For 17 crystals that contain cadmium, the table reports density and volume per atom as obtained from calculations with PBE. These calculations were carried out in VASP 6.6.1. The mean atomic mass is not a calculated result. It follows directly from the chemical formula.

<table>
<tr><th>crystal</th><th>density (g/cm³)</th><th>volume per atom (Å³)</th><th>mean atomic mass (u)</th></tr>
<tr><td>Cd4W (Im-3m)</td><td>7.7</td><td>27.25</td><td>127</td></tr>
<tr><td>CsCd2 (cubic Laves)</td><td>5.2</td><td>37.96</td><td>119</td></tr>
<tr><td>ZnCd2Te3 (R-3m)</td><td>6.4</td><td>28.93</td><td>112</td></tr>
<tr><td>Cd2HgSe3 (P1)</td><td>6.1</td><td>30.21</td><td>110</td></tr>
<tr><td>CdGeTe4Br2 (I-42m)</td><td>5.7</td><td>31.28</td><td>107</td></tr>
<tr><td>BeCd2Te3 (P1)</td><td>5.5</td><td>31.07</td><td>103</td></tr>
<tr><td>RbCd (Fd-3m)</td><td>3.9</td><td>42.64</td><td>99</td></tr>
<tr><td>Cd2Se3 (R-3m)</td><td>5.9</td><td>26.16</td><td>92</td></tr>
<tr><td>Cd3F (Cu3Au type)</td><td>7.1</td><td>20.83</td><td>89</td></tr>
<tr><td>MgCd3Se2 (P-3m1)</td><td>6.0</td><td>24.03</td><td>87</td></tr>
<tr><td>Cd3SeS2 (P3m1)</td><td>4.8</td><td>27.41</td><td>80</td></tr>
<tr><td>Zr3CdC (Pm-3m)</td><td>6.9</td><td>19.14</td><td>80</td></tr>
<tr><td>MgCdTeS (P3m1)</td><td>4.6</td><td>26.86</td><td>74</td></tr>
<tr><td>Be2Cd2S (Pm)</td><td>5.1</td><td>17.96</td><td>55</td></tr>
<tr><td>CrCdB3 (cubic perovskite)</td><td>4.0</td><td>16.27</td><td>39</td></tr>
<tr><td>NaCdF4 (P4/mmm)</td><td>3.0</td><td>19.44</td><td>35</td></tr>
<tr><td>CdC6 (Pm-3m)</td><td>5.1</td><td>8.56</td><td>26</td></tr>
</table>

RbCd shows the largest volume per atom in the table, with 42.64 Å³. CdC6 lies at the other end, with 8.56 Å³. Where the mean atomic mass is higher, the volume per atom is usually larger as well. Cd4W runs against this tendency when compared with RbCd. Its mean atomic mass is higher, with 127 u as opposed to 99 u. Its volume per atom, however, is smaller, with 27.25 Å³ as opposed to 42.64 Å³. A further exception is Cd2Se3, which has a higher mean atomic mass than Cd3SeS2 (92 u against 80 u). Its volume per atom, however, is smaller, at 26.16 Å³ against 27.41 Å³.